# Computed maximum atomic spin moment and maximum gap near the Fermi level of point defects in crystals that contain lanthanum

Calculated maximum atomic spin moment and maximum gap near the Fermi level are given here for 6 point defects in crystals that contain lanthanum. The method is r2SCAN, and the program is the unnamed code.

```
crystal,crystal structure,defect,max. spin moment of an atom (μB),max. gap near the Fermi level (eV)
La2O3,P-3m1,"V-doped, cell of 45 atoms",1.44,2.4
LaAlO3,R-3c,"Ta-doped, cell of 40 atoms",0.90,3.4
LaBr3,P6_3/m,"Se-doped, cell of 24 atoms",0.62,2.0
La2ScInO6,P2_1/c,"Pb-doped, cell of 40 atoms",0.16,1.9
LaNbO4,I4_1/a,10% Ce,0.94,3.4
La3NbO7,Cmcm,"Nb vacancy, cell of 43 atoms",0.86,2.4
```

Crystals with a larger maximum atomic spin moment mostly have a larger maximum gap near the Fermi level as well. The rule has exceptions. The tendency fails for V-doped La2O3 and Ta-doped LaAlO3. The maximum atomic spin moment is 1.44 μB for V-doped La2O3 and 0.90 μB for Ta-doped LaAlO3. The maximum gap near the Fermi level is 2.4 eV for V-doped La2O3 and 3.4 eV for Ta-doped LaAlO3, so that of V-doped La2O3 is smaller.